# Calculated density and elastic constant C33 of crystals that contain silicon

Below are calculated density and elastic constant C33 for 13 crystals that contain silicon. The method throughout is PET-MAD-S 1.6, and the code is UPET.

```
crystal,density (g/cm³),C33 (GPa)
SiC (R-3m),3.1,497.1
K2ZnSiSe4 (I-4),3.6,27.3
MgSi2GeN4 (I-4),3.9,172.6
Si5Sn6C (P3m1),4.7,132.6
SrCdSi (P-6m2),4.7,55.3
TiNbSi2 (P4/mmm),4.9,336.6
SiSnC2 (I-42d),5.5,280.3
VSiGe (I4mm),6.3,347.6
Si2PbN4 (R3m),7.0,251.4
Nb4WSi5 (R-3m),7.0,180.1
SiPb3 (P3m1),7.6,60.7
ZnIr2Si2 (P-3m1),11.5,232.6
W2SiB (P-6m2),13.0,412.1
```

The density ranges from 3.1 g/cm³ for SiC up to 13.0 g/cm³ for W2SiB. In this table, the density and the elastic constant C33 show no clear relation to each other.